# Poisson's ratio, elastic constant C11, volume per atom and maximum zone-centre phonon frequency without LO shift of crystals of two elements

The calculations cover 8 crystals of two elements. They were run with PET-OMat-S in UPET. The table collects the resulting Poisson's ratio, elastic constant C11, volume per atom and maximum zone-centre phonon frequency without LO shift.

\begin{tabular}{lrrrrr}
\hline
crystal & structure & Poisson's ratio & C11 (GPa) & volume per atom (Å³) & max. phonon at Γ, no LO shift (cm⁻¹) \\
\hline
Si7Ge3 & R3m & 0.21 & 160 & 21.29 & 480 \\
Ga4As3 & R-3m & 0.45 & 63 & 19.99 & 144 \\
LaC2 & I4/mmm & 0.35 & 126 & 17.10 & 1645 \\
ZrC & zinc blende & 0.36 & 170 & 16.52 & 511 \\
Pd7Sb & Fm-3m & 0.38 & 175 & 15.89 & 211 \\
ZnPt & P4/mmm & 0.34 & 279 & 14.62 & 189 \\
RhRu9 & P-6m2 & 0.26 & 525 & 13.80 & 253 \\
CuIr & P4/mmm & 0.36 & 319 & 13.36 & 236 \\
\hline
\end{tabular}

Look at the volume per atom and the elastic constant C11 side by side. Where the volume per atom is larger, the elastic constant C11 is mostly lower. Si7Ge3 and Ga4As3 do not fit the tendency. Si7Ge3 has a larger volume per atom (21.29 Å³, against 19.99 Å³ for Ga4As3). Its elastic constant C11 is higher all the same (160 GPa, against 63 GPa). Of all crystals in the table, Si7Ge3 has the largest volume per atom, at 21.29 Å³. The smallest volume per atom belongs to CuIr, at 13.36 Å³.